Volume per atom, band gap and density for crystals of space group Pmm2

For 15 crystals of space group Pmm2, the table shows volume per atom, band gap and density. These are results of PBE+D4 calculations run in CP2K. Mean atomic mass is taken from the formula rather than calculated.

```
crystal,volume per atom (Å³),band gap (eV),density (g/cm³),mean atomic mass (u)
AlB3N4,9.8,2.6,2.45,14.4
AlB3As4,19.2,0.2,3.88,44.9
Al2Ga2AsP3,20.9,1.4,3.59,45.2
Al2GaInAsP3,22.2,1.4,3.81,50.8
Al6Sb3AsP2,24.9,0.9,3.69,55.3
KAlTeS,31.7,0.0,2.96,56.4
LaSbN2Cl2,22.5,0.0,4.42,59.9
ZnCdSeS,23.9,0.9,5.03,72.2
Ga6Sb3AsP2,24.8,0.1,5.15,76.7
CaCdAsI,37.8,1.1,3.89,88.6
Al2In2BiSbAs2,29.4,0.0,5.39,95.5
ZnCdTeSe,28.7,0.6,5.56,96.1
In6Sb3AsP2,30.8,0.0,5.35,99.3
Cd2Hg2Te2SeS,31.2,0.0,6.60,124.0
GaIn3Bi4,28.9,0.0,8.97,156.3
```

Crystals with a larger volume per atom mostly have a higher mean atomic mass as well. KAlTeS goes against this. Its volume per atom is larger than that of ZnCdTeSe (31.7 Å³ against 28.7 Å³), yet its mean atomic mass is lower (56.4 u against 96.1 u). CaCdAsI and GaIn3Bi4 give one more counter-example. With the larger volume per atom of the two, 37.8 Å³ against 28.9 Å³, CaCdAsI still has the lower mean atomic mass: 88.6 u against 156.3 u. Mean volume per atom: 30.4 Å³ for the 4 crystals that contain cadmium, 24.1 Å³ for the rest.

Some of these crystals exist only on paper. Calculations of this sort do not show whether they can all be made.